For 9 crystals of space group Pmn2_1 that contain sulfur, the table reports maximum zone-centre phonon frequency without LO shift and lattice parameter b. All entries come from r2SCAN calculations run in the unnamed plane-wave code.

```
crystal    max. phonon at Γ, no LO shift (cm⁻¹)   b (Å)
Cd2SeS                                    280.7  7.3729
CdZnS2                                    322.4  6.9831
In2TeS                                    306.3  5.1674
Li2CdSnS4                                 396.3  6.9851
Li2ZnSiS4                                 541.3  6.8044
ZnAu2SiS4                                 515.0  7.0871
ZnCu2SiS4                                 516.1  6.4090
ZnAg2SiS4                                 527.3  7.0453
Zn2SeS                                    319.2  6.7648
```

Among all entries, Li2ZnSiS4 shows the highest maximum zone-centre phonon frequency without LO shift (541.3 cm⁻¹) and Cd2SeS the lowest (280.7 cm⁻¹). Between lattice parameter b and maximum zone-centre phonon frequency without LO shift, the table shows no evident link.

Calculations of this kind do not show whether all of these crystals can be made. Some exist only on paper.